Below are the calculated volume per atom and transverse speed of sound of 9 crystals of four elements. The calculations used r2SCAN as implemented in the unnamed code.

```
crystal      structure  volume per atom (Å³)  transverse speed of sound (km/s)
Li6AsPO8            Pm                  10.0                               3.9
Zr2TiTaN4       P4/mmm                  11.1                               4.4
FeCoRuGe          R-3m                  12.5                               3.1
GaAgPtRu         F-43m                  14.9                               1.9
Ga6SbAs2P3          C2                  22.4                               3.2
Ba2AlOsSe6       Fm-3m                  25.2                               1.9
GeSn2Te2Se2       C2/m                  28.3                               1.7
Al3GaIn2Sb6       P3m1                  31.2                               2.4
ZnCd2HgTe4          Cm                  33.5                               1.6
```

As a rule, though not without exceptions, the transverse speed of sound is lower for crystals whose volume per atom is larger. A departure from this pattern is seen for Al3GaIn2Sb6 and GaAgPtRu. Their volumes per atom are 31.2 Å³ and 14.9 Å³, so Al3GaIn2Sb6 has the larger volume per atom, but the transverse speeds of sound are 2.4 km/s and 1.9 km/s, so the transverse speed of sound of Al3GaIn2Sb6 is higher.